**Mean nearest-neighbour distance and energy above the bulk of sheets that contain cadmium**

So what's in the table: 8 sheets that contain cadmium, with mean nearest-neighbour distance and energy above the bulk for each, worked out using PBE+D3(BJ) in the unnamed plane-wave code.

| crystal | form | mean nearest-neighbour distance (Å) | energy above the bulk (J/m²) |
|---|---|---|---|
| CdPtSb3 | 2 layers | 2.8233 | 0.90 |
| MgCdCl4 | 5 layers | 2.5423 | 0.20 |
| CaCdI4 | 2 layers | 3.0381 | 0.21 |
| ZnCd3Se4 | single layer | 2.6307 | 0.47 |
| CdMoTeO6 | 2 layers | 1.8744 | 0.53 |
| CdCl2 | 4 layers | 2.6529 | 0.20 |
| CaCdBr4 | single layer | 2.8258 | 0.19 |
| MgCdI4 | 4 layers | 2.9365 | 0.23 |

The range of mean nearest-neighbour distance runs from 1.8744 Å for CdMoTeO6 up to 3.0381 Å for CaCdI4. Between mean nearest-neighbour distance and energy above the bulk there's no clear relation in this table. CdPtSb3 and CaCdBr4 have nearly the same mean nearest-neighbour distance, 2.8233 Å and 2.8258 Å, but their energy above the bulk differs clearly: 0.90 J/m² against 0.19 J/m².